# Films that contain aluminium and their surface energy and mean nearest-neighbour distance

Listed here are 9 films that contain aluminium with their surface energy and mean nearest-neighbour distance. The values come from calculations with PBEsol, run in VASP.

| crystal | crystal structure | film | surface energy (J/m²) | mean nearest-neighbour distance (Å) |
|---|---|---|---|---|
| ScAlTeC(11-20) | R3m | 3.8 Å | 0.243 | 2.2028 |
| AlAgS2(110) | I-42d | 9.9 Å | 0.518 | 2.2854 |
| Al2GaIn3As3P3(010) | Cm | 6.1 Å | 0.788 | 2.4152 |
| AlInCu2O4(11-20) | R-3m | 7.7 Å | 0.873 | 1.8739 |
| AlGaCu2O4(001) | Pnnm | 5.8 Å | 1.164 | 1.8287 |
| Al4Ni3Pt(110) | P4/mmm | 6.1 Å | 1.637 | 2.4645 |
| Ti2AlPt2As(100) | Pmn2_1 | 3.9 Å | 1.736 | 2.5161 |
| Al5CoNi4(110) | P4/mmm | 4.0 Å | 2.006 | 2.4559 |
| Al2CoRu(110) | P4/mmm | 6.2 Å | 2.482 | 2.4740 |

The mean nearest-neighbour distance ranges from 1.8287 Å for AlGaCu2O4(001) to 2.5161 Å for Ti2AlPt2As(100). The surface energy and the mean nearest-neighbour distance mostly rise together in this table. Against the trend, AlGaCu2O4(001) combines a higher surface energy than AlAgS2(110) (1.164 J/m² versus 0.518 J/m²) with a smaller mean nearest-neighbour distance (1.8287 Å versus 2.2854 Å).